### Computed mean nearest-neighbour distance and degree of spin polarisation near the Fermi level of crystals of three elements

For 11 crystals of three elements, mean nearest-neighbour distance and degree of spin polarisation near the Fermi level were calculated with vdW-DF-cx in VASP and are given in the table.

| crystal | structure | mean nearest-neighbour distance (Å) | degree of spin polarisation (%) |
|---|---|---|---|
| Fe2Co3Ni3 | P-4m2 | 2.45 | 53.4 |
| CrCo2Si | Heusler | 2.42 | 96.4 |
| CrAuTe2 | P-3m1 | 2.81 | 25.6 |
| CrAgTe2 | P-3m1 | 2.81 | 62.4 |
| Fe2Ni3Au3 | P-4m2 | 2.61 | 74.2 |
| Co2WSi | Heusler | 2.49 | 42.3 |
| MgCu3O4 | P-43m | 1.95 | 18.9 |
| CrCuTe2 | P-3m1 | 2.76 | 63.6 |
| Fe2Ni3Pt3 | P-4m2 | 2.58 | 57.2 |
| MnCo2Si | Heusler | 2.41 | 96.6 |
| VCo2Si | Heusler | 2.43 | 3.3 |

The degree of spin polarisation near the Fermi level and the mean nearest-neighbour distance did not follow each other in any clear way here.